Crystals that contain indium: band gap and effective hole mass

For 6 crystals that contain indium, the table gives band gap and effective hole mass as calculated with PBE in SIESTA. The structures were relaxed beforehand with PBEsol. The formula alone fixes the mean atomic mass, so it is not a result of the calculations.

| crystal | band gap (eV) | hole mass (mₑ) | mean atomic mass (u) |
|---|---|---|---|
| Al3InO6 (R-3) | 3.69 | 1.868 | 29 |
| ScInSi2O7 (C2) | 3.65 | 2.463 | 30 |
| Al2GaInN4 (P3m1) | 1.10 | 0.741 | 37 |
| Sc2In4O9 (Cm) | 1.86 | 1.259 | 46 |
| Al2GaIn4P7 (R3m) | 0.99 | 0.241 | 57 |
| In2CdS4 (spinel) | 1.39 | 0.925 | 67 |

In most cases, the crystals with the larger band gap also have the larger effective hole mass. Compare Al3InO6 with ScInSi2O7: band gap 3.69 eV against 3.65 eV, effective hole mass 1.868 mₑ against 2.463 mₑ. The band gap of Al3InO6 is larger, and still its effective hole mass is smaller. Al3InO6 has the largest band gap, 3.69 eV, and Al2GaIn4P7 the smallest, 0.99 eV.